This page collects 14 crystals of space group Cm that contain oxygen together with their band gaps, which we calculated with LDA using GPAW 26.7.0. The mean atomic mass is not a result of the calculations but follows directly from the chemical formula.

| crystal | mean atomic mass (u) | band gap (eV) |
|---|---|---|
| ZrTi2Pb3O9 | 63.50 | 1.95 |
| ZnCd3O4 | 58.33 | 0.00 |
| Ba2Sr2CaO5 | 57.00 | 2.24 |
| Mg2ZnCd3O6 | 45.60 | 0.58 |
| Y2HfSiO7 | 45.13 | 4.62 |
| Zn5CdO6 | 44.61 | 0.32 |
| CdCu5O6 | 43.84 | 0.00 |
| TiZnWO6 | 43.68 | 2.59 |
| BaSrTi2O6 | 41.67 | 1.90 |
| In2SiGeO7 | 40.21 | 2.60 |
| Mg2Zn3CdO6 | 37.76 | 0.99 |
| Mg5CdO6 | 27.49 | 1.95 |
| Li3Al2GaO6 | 20.04 | 1.44 |
| Li4SiGeO6 | 18.71 | 4.20 |

No clear trend links the band gap to the mean atomic mass in the data shown here.